**Computed lattice parameter a and density for a set of crystals of space group Pmm2 that contain arsenic**

For 6 crystals of space group Pmm2 that contain arsenic, the lattice parameter a and density were calculated with optB88-vdW, using CP2K. The results are gathered in the table below. The mean atomic mass follows from the formula alone, so it is not among the calculated results.

| crystal | mean atomic mass (u) | a (Å) | density (g/cm³) |
|---|---|---|---|
| AlB3As2N2 | 29.7 | 3.16 | 3.5 |
| AlB7As8 | 43.9 | 3.48 | 3.7 |
| AlGaSbAs | 73.3 | 4.24 | 4.5 |
| GaIn3As3P | 83.7 | 4.27 | 5.0 |
| TaNbAs2 | 105.9 | 3.45 | 9.8 |
| TaWAs2 | 128.7 | 3.40 | 12.4 |

Knowing the lattice parameter a of a crystal here tells us little about its mean atomic mass.